### Computed change in volume per atom, distance to the site's neighbours and maximum gap near the Fermi level for point defects in crystals that contain tin

All entries in the table come from LDA calculations in VASP and give the change in volume per atom, distance to the site's neighbours and maximum gap near the Fermi level of 12 point defects in crystals that contain tin.

| crystal | crystal structure | defect | change in volume (%) | mean distance to neighbours (Å) | max. gap near the Fermi level (eV) |
|---|---|---|---|---|---|
| SnSiO4 | Cmmm | Sb-doped, cell of 24 atoms | 1.801 | 2.0679 | 1.409 |
| ZnSnP2 | I-42d | Au-doped, cell of 32 atoms | 0.449 | 2.3843 | 0.479 |
| BaSnO3 | cubic perovskite | Cl-doped, cell of 40 atoms | 4.476 | 2.3737 | 0.911 |
| SnS2 | CdI2 type | Ca-doped, cell of 27 atoms | −2.104 | 2.7065 | 0.508 |
| Hf2AgIrSn2 | R3m | V-doped, cell of 24 atoms | −0.892 | 2.6574 | 0.266 |
| ZnCdSn2O6 | R3 | Al-doped, cell of 40 atoms | −1.681 | 2.0093 | 1.270 |
| Si3SnO8 | C2/m | B-doped, cell of 36 atoms | 0.135 | 1.8418 | 3.447 |
| Sn4SeS7 | R3m | Cl-doped, cell of 24 atoms | 0.206 | 2.7387 | 0.701 |
| SnPbBi2O6 | R3 | Zr-doped, cell of 40 atoms | −0.131 | 2.1205 | 2.073 |
| Sn4Se3S5 | R3m | 20% Br | 2.432 | 2.8830 | 0.388 |
| SiGeSn2O8 | C2/m | Sb-doped, cell of 36 atoms | 1.315 | 2.0206 | 1.261 |
| GeSn3O8 | Immm | Sb-doped, cell of 24 atoms | 1.642 | 2.0363 | 0.575 |

Compared across the table, change in volume per atom and distance to the site's neighbours follow no evident pattern. Values of change in volume per atom range from −2.104 % for Ca-doped SnS2 to 4.476 % for Cl-doped BaSnO3.